A table of substitution energy and gap between filled and empty levels for point defects in crystals that contain silicon

This table collects calculated values for 9 point defects in crystals that contain silicon. The properties shown are substitution energy and gap between filled and empty levels, and every value comes from HSE06 calculations in the unnamed code.

| crystal | crystal structure | defect | substitution energy (eV) | gap between filled and empty levels (eV) |
|---|---|---|---|---|
| MgSiN2 | Pna2_1 | Ge-doped, cell of 32 atoms | 7.0 | 1.3 |
| WSi2 | P6_222 | Al-doped, cell of 27 atoms | -0.3 | 0.0 |
| SiO2 | P4_2/mnm | C-doped, cell of 48 atoms | 9.0 | 4.9 |
| Si3N4 | P6_3/m | Rh-doped, cell of 42 atoms | 7.3 | 1.7 |
| CdAg2SiS4 | Pmn2_1 | Ga-doped, cell of 32 atoms | 1.3 | 0.0 |
| Cu2HgSiTe4 | I-42m | Zn-doped, cell of 40 atoms | -0.6 | 1.0 |
| InCuSiSe4 | I-4 | Al-doped, cell of 35 atoms | 0.0 | 0.0 |
| ZrSiO4 | I4_1/amd | Se-doped, cell of 48 atoms | 6.9 | 4.5 |
| Y2Si2O7 | P2_1/m | S-doped, cell of 44 atoms | 3.8 | 6.3 |

As a rule, crystals with a larger gap between filled and empty levels also have a higher substitution energy, though the rule does not hold in every case. S-doped Y2Si2O7 does not follow this pattern. Its gap between filled and empty levels of 6.3 eV is larger than the 1.7 eV of Rh-doped Si3N4, yet its substitution energy, 3.8 eV, is lower than that of Rh-doped Si3N4 (7.3 eV). Taking the mean gap between filled and empty levels over the 3 crystals that contain oxygen gives 5.2 eV. For the remaining crystals, the mean is 0.7 eV. The defect energies below assume that atoms are exchanged with the pure elements. The defects themselves are neutral.